Computed values for films with (0001) faces that contain tin: mean nearest-neighbour distance and work function

Calculated with PBE in VASP 6.6.1, the mean nearest-neighbour distance and work function of 17 films with (0001) faces that contain tin are set out below.

| crystal | crystal structure | film | mean nearest-neighbour distance (Å) | work function (eV) |
|---|---|---|---|---|
| Sn3N4(0001) | P6_3/m | 5.2 Å | 2.030 | 5.7 |
| Cu6RhSn(0001) | – | 9 Å, Rh at the surface | 2.603 | 4.8 |
| Cu6AuSn(0001) | – | 9 Å, Au at the surface | 2.624 | 4.8 |
| Ni3Sn(0001) | P6_3/mmc | 6.4 Å | 2.564 | 4.7 |
| GaCu6Sn(0001) | – | 9 Å, Ga at the surface | 2.623 | 4.6 |
| Cu3Sn(0001) | P6_3/mmc | 4.3 Å | 2.626 | 4.4 |
| CrW2Sn6(0001) | – | 7 Å, W at the surface | 2.822 | 4.3 |
| CrMo2Sn6(0001) | – | 7 Å, Mo at the surface | 2.826 | 4.3 |
| Mn3Sn(0001) | P6_3/mmc | 4.3 Å | 2.658 | 4.2 |
| Ti3Sn(0001) | P6_3/mmc | 4.8 Å | 2.761 | 4.2 |
| WSn2(0001) | P6_222 | 10.0 Å | 2.785 | 4.2 |
| CrSn2(0001) | – | 7 Å, Cr at the surface | 2.858 | 4.1 |
| HfSn2(0001) | – | 13 Å, Sn at the surface | 2.976 | 4.0 |
| Hf5Sn6Pb4(0001) | – | 13 Å, Pb at the surface | 2.970 | 3.9 |
| Hf5Si4Sn6(0001) | – | 13 Å, Si at the surface | 2.792 | 3.8 |
| Hf5Ga4Sn6(0001) | – | 13 Å, Ga at the surface | 2.888 | 3.7 |
| Li5Sn2(0001) | R-3m | 19.8 Å | 2.828 | 3.5 |

Crystals with a larger work function tend to have a smaller mean nearest-neighbour distance. One departure from the tendency involves HfSn2(0001) and Li5Sn2(0001). Although HfSn2(0001) has the larger work function of the two, at 4.0 eV against 3.5 eV, its mean nearest-neighbour distance of 2.976 Å is larger than the 2.828 Å of Li5Sn2(0001). The values of mean nearest-neighbour distance span the interval between Sn3N4(0001), with 2.030 Å, and HfSn2(0001), with 2.976 Å.